Calculated density of states near the Fermi level and Fermi velocity of crystals of space group Cmmm

This table holds calculated density of states near the Fermi level and Fermi velocity for 16 crystals of space group Cmmm. I ran the calculations in the unnamed code at the HSE06 level. The structures used here were relaxed beforehand with r2SCAN. No calculation was needed for the mean atomic mass, since the formula fixes it.

\begin{tabular}{lrrr}
\hline
crystal & DOS within 0.2 eV of the Fermi level (states/eV per atom) & mean atomic mass (u) & mean Fermi velocity (×10⁵ m/s) \\
\hline
Nb3Pd & 0.66 & 96.28 & 5.166 \\
Nb3Au & 0.61 & 118.92 & 4.993 \\
NbCo2Mo & 0.66 & 76.68 & 5.830 \\
TiCo2Mo & 0.72 & 65.42 & 4.707 \\
Ti2SiGe & 0.41 & 49.11 & 4.152 \\
PdPt3 & 1.26 & 172.91 & 3.999 \\
ZnAu3 & 0.26 & 164.07 & 10.864 \\
Pt3Rh & 1.32 & 172.04 & 3.875 \\
Mo2SiGe & 0.66 & 73.15 & 6.470 \\
NiCu3 & 0.30 & 62.33 & 7.837 \\
Cu3Rh & 0.51 & 73.39 & 5.148 \\
TaCo2Mo & 0.65 & 98.69 & 5.629 \\
Cu3Ag & 0.24 & 74.63 & 13.298 \\
Ta2SiGe & 0.32 & 115.65 & 9.369 \\
W2SiGe & 0.54 & 117.10 & 8.049 \\
AgAu3 & 0.26 & 174.69 & 13.475 \\
\hline
\end{tabular}

In most pairs of crystals, the one with the higher density of states near the Fermi level has the lower Fermi velocity. One deviation concerns NbCo2Mo and Ti2SiGe: with 0.66 states/eV per atom against 0.41 states/eV per atom, NbCo2Mo has the higher density of states near the Fermi level, yet its Fermi velocity, 5.830 ×10⁵ m/s, is higher than the 4.152 ×10⁵ m/s of Ti2SiGe. I split the table into the 3 crystals that contain gold and the others. The mean Fermi velocity is 9.777 ×10⁵ m/s for the first group and 6.425 ×10⁵ m/s for the second. The Fermi velocity ranges from 3.875 ×10⁵ m/s for Pt3Rh to 13.475 ×10⁵ m/s for AgAu3.